## Crystals of two elements: effective electron mass and band gap

The numbers below are calculated, not measured. They give effective electron mass and band gap for 8 crystals of two elements, from PBE runs in FLEUR. Before these runs, the structures were relaxed with a different method, PBE+D3(BJ). The mean atomic mass follows from the formula alone. The calculations don't give it. With PBE, band gaps usually come out smaller than the measured values.

\begin{tabular}{lrrr}
\hline
crystal & electron mass (mₑ) & mean atomic mass (u) & band gap (eV) \\
\hline
MgCl2 (R-3m) & 0.4 & 31.74 & 5.59 \\
CaCl2 (R-3m) & 0.9 & 36.99 & 5.16 \\
ZnCl2 (R-3m) & 0.4 & 45.43 & 4.21 \\
CdCl2 (R-3m) & 0.4 & 61.10 & 3.42 \\
WS2 (P6\_3/mmc) & 0.5 & 82.65 & 0.88 \\
WSe2 (P6\_3/mmc) & 0.4 & 113.93 & 0.87 \\
HfS2 (CdI2 type) & 0.6 & 80.87 & 0.83 \\
MoS2 (P6\_3/mmc) & 0.6 & 53.36 & 0.76 \\
\hline
\end{tabular}

Crystals with a larger band gap mostly have a lower mean atomic mass. It's a tendency, not a rule. The trend breaks for WS2 and MoS2. Their band gaps are 0.88 eV and 0.76 eV, their mean atomic masses 82.65 u and 53.36 u. So WS2 has the larger band gap but a higher mean atomic mass.